Properties of point defects in crystals that contain zinc: maximum atomic spin moment and maximum gap near the Fermi level

The table below lists the maximum atomic spin moment and maximum gap near the Fermi level of 14 point defects in crystals that contain zinc, calculated with r2SCAN in the unnamed plane-wave code. Structural relaxation preceded the calculations and was carried out with PBEsol.

```
crystal       crystal structure                                                              defect  max. spin moment of an atom (μB)  max. gap near the Fermi level (eV)
ZnCr2Se2O2                   Cm                                           P-doped, cell of 28 atoms                              2.55                                 0.5
MgZn2O3                      Cm                                          Cu-doped, cell of 36 atoms                              0.67                                 0.8
ZnSiN2                      R3m          Zn-on-N antisite (next to 3 Si and 1 Zn), cell of 28 atoms                              0.07                                 0.8
ZnO                    wurtzite                                                             6.25% N                              0.32                                 1.0
K4ZnP2                     R-3m  Ag-doped, +3% biaxial strain in the (0001) plane, cell of 28 atoms                              0.17                                 1.0
ZnIn2O4                  spinel                                 Zn-on-In antisite, cell of 28 atoms                              0.12                                 1.5
Sc2Zn2GaInO8                 Cm                          Sc vacancy (site 1 of 2), cell of 27 atoms                              0.64                                 1.7
ZnNi3O4                    R-3m                                          Li-doped, cell of 32 atoms                              1.60                                 1.8
Mg2Zn3CdO6                   R3                                        Zn vacancy, cell of 23 atoms                              0.37                                 1.8
MgZnO2                   Pmc2_1                                          Ag-doped, cell of 32 atoms                              0.33                                 2.0
Mg4ZnO5                    C2/m                                          Cu-doped, cell of 50 atoms                              0.67                                 2.1
Sc3Zn2InO8                   Cm                          Zn vacancy (site 1 of 2), cell of 27 atoms                              0.55                                 2.7
ZnGeO3                      R-3                                    F interstitial, cell of 41 atoms                              0.25                                 2.7
Mg5ZnO6                    Amm2                                        Zn vacancy, cell of 47 atoms                              0.21                                 3.0
```

Values of the maximum atomic spin moment extend from 2.55 μB in the case of P-doped ZnCr2Se2O2 to 0.07 μB in the case of the Zn-on-N antisite in ZnSiN2. A trend linking the maximum gap near the Fermi level to the maximum atomic spin moment cannot be discerned among these values.